Calculated work function, density of states near the Fermi level, energy above the bulk and layer spacing of sheets that contain tellurium

Calculations with LDA in CP2K give the work function, density of states near the Fermi level, energy above the bulk and layer spacing listed below for 7 sheets that contain tellurium.

```
crystal      form  work function (eV)  DOS within 0.2 eV of the Fermi level (states/eV per atom)  energy above the bulk (J/m²)  layer spacing (Å)
In3Te4   2 layers               5.143                                                      0.212                          0.28             13.288
MoTe2    2 layers               4.709                                                      0.248                          0.25              6.940
ZrTe2    3 layers               5.141                                                      0.303                          0.32              6.606
SiTe2    5 layers               5.048                                                      0.447                          0.20              6.628
TiTe2    4 layers               5.112                                                      0.470                          0.36              6.446
MnFeTe2  2 layers               4.452                                                      0.522                          0.36              6.476
CrTe2    2 layers               5.260                                                      0.614                          0.47              6.013
```

The energy above the bulk is highest for CrTe2, at 0.47 J/m², and lowest for SiTe2, at 0.20 J/m². In most cases, the crystals with a higher energy above the bulk are those with a smaller layer spacing. One exception concerns In3Te4 and SiTe2. The energy above the bulk is higher for In3Te4 (0.28 J/m²) than for SiTe2 (0.20 J/m²), while the layer spacing of In3Te4, at 13.288 Å, is larger than that of SiTe2, at 6.628 Å.